## Bromine-doped crystals that contain sulfur: calculated substitution energy and distance to the site's neighbours

Here are the substitution energy and distance to the site's neighbours I got for 10 bromine-doped crystals that contain sulfur. All values were calculated in SevenNet with SevenNet-l3i5+D3(BJ).

```
crystal      crystal structure                                                                 defect  substitution energy (eV)  mean distance to neighbours (Å)
Sb2Te2S                    R3m                                             Br-doped, cell of 35 atoms                     −0.55                             3.07
Sn2SeS3                   R-3m                                             Br-doped, cell of 24 atoms                     −0.91                             2.89
Zr2Hf3Se7S3               P3m1                                             Br-doped, cell of 45 atoms                     −0.01                             2.82
CuInS2                   P-4m2                                             Br-doped, cell of 32 atoms                      0.63                             2.78
Hf2Se3S                   P3m1                                             Br-doped, cell of 24 atoms                      0.10                             2.78
AlPS4                     P222                                             Br-doped, cell of 24 atoms                      0.16                             2.69
W3MoS8                    Pmm2                                             Br-doped, cell of 24 atoms                      0.84                             2.59
WSeS                     P-6m2                                             Br-doped, cell of 48 atoms                      0.30                             2.58
MoS2                  P6_3/mmc  Br-doped, +0.75% biaxial strain in the (0001) plane, cell of 24 atoms                      0.62                             2.57
WMo3Se4S4                  R3m                                             Br-doped, cell of 24 atoms                      0.23                             2.56
```

Br-doped W3MoS8 had the highest substitution energy in the table (0.84 eV), and Br-doped Sn2SeS3 had the lowest substitution energy (−0.91 eV). The distance to the site's neighbours and the substitution energy tended to move in opposite directions: where the distance to the site's neighbours was larger, the substitution energy was mostly lower. This did not hold for Br-doped CuInS2 compared with Br-doped WMo3Se4S4. With a larger distance to the site's neighbours of 2.78 Å against 2.56 Å, Br-doped CuInS2 still had a higher substitution energy, 0.63 eV against 0.23 eV.

For the defect energies, the defects were neutral and atoms were exchanged with the pure elements.